# Crystals that contain zinc: calculated minimum direct gaps

We calculate the minimum direct gaps of 14 crystals that contain zinc with r2SCAN+D4 in VASP 6.6.1, and the table below gives the results. The crystal structures come from an earlier relaxation with PBEsol. The column of mean atomic masses needs no calculation, since the formula fixes it.

```
crystal      structure  mean atomic mass (u)  minimum direct gap (eV)
Mg2ZnO3          P-3m1                  27.0                    3.925
MgZnO2            R-3m                  30.4                    3.674
LiZnPS4            I-4                  33.1                    3.457
MgZn2S3          I-4m2                  41.9                    3.116
Mg2ZnCdO4         P4mm                  36.3                    2.774
MgZnO2              Cm                  30.4                    2.281
MgZn2O3         Cmc2_1                  33.8                    1.985
MgZn3O4           Amm2                  35.6                    1.752
Zn2Cd3Se2S3         Cm                  72.2                    1.562
ZnO           wurtzite                  40.7                    1.234
Zn3Hg2SeS4        Imm2                  80.5                    0.957
CaZnCd2O4         Amm2                  49.3                    0.951
MgZnCd2O4         Amm2                  47.3                    0.840
Zn5TeS4            R3m                  58.3                    0.671
```

- The minimum direct gap tends to fall as the mean atomic mass rises: where the mean atomic mass is higher, the minimum direct gap is mostly smaller.
- The tendency does not hold for MgZn2S3 and MgZn2O3. Although MgZn2S3 has the higher mean atomic mass of the two, 41.9 u against 33.8 u, its minimum direct gap of 3.116 eV is larger than the 1.985 eV of MgZn2O3.
- We split the table into the 8 crystals that contain magnesium and the others. The mean minimum direct gap is 2.543 eV for the first group and 1.472 eV for the second.
- Of all entries, Mg2ZnO3 shows the largest minimum direct gap (3.925 eV) and Zn5TeS4 the smallest minimum direct gap (0.671 eV).